The following 7 crystals that contain zirconium are listed with their density of states near the Fermi level and Fermi velocity, as calculated in CP2K with LDA. All crystal structures come from a prior relaxation with PBE. Unlike the other values, the mean atomic mass is not computed. It is derived from the formula.

\begin{tabular}{lrrr}
\hline
crystal & DOS within 0.2 eV of the Fermi level (states/eV per atom) & mean Fermi velocity (×10⁵ m/s) & mean atomic mass (u) \\
\hline
ZrInCN (P4/mmm) & 0.215 & 7.409 & 58.0 \\
ZrTiGe2 (P-6m2) & 0.229 & 3.703 & 71.1 \\
Zr2CN (R-3m) & 0.257 & 8.099 & 52.1 \\
ZrH (P4\_2/mmc) & 0.546 & 3.516 & 46.1 \\
ZrNi (Cmcm) & 0.711 & 3.058 & 75.0 \\
Zr2CoAg (Amm2) & 0.860 & 2.154 & 87.3 \\
Zr2Zn (I4/mmm) & 1.105 & 3.192 & 82.6 \\
\hline
\end{tabular}

The density of states near the Fermi level of Zr2Zn, 1.105 states/eV per atom, is the highest in the table. That of ZrInCN, 0.215 states/eV per atom, is the lowest. Density of states near the Fermi level and Fermi velocity tend to move in opposite directions: where density of states near the Fermi level is higher, Fermi velocity is mostly lower. Zr2CN and ZrInCN depart from this. The density of states near the Fermi level of Zr2CN is higher (0.257 states/eV per atom against 0.215 states/eV per atom), but its Fermi velocity is higher (8.099 ×10⁵ m/s against 7.409 ×10⁵ m/s).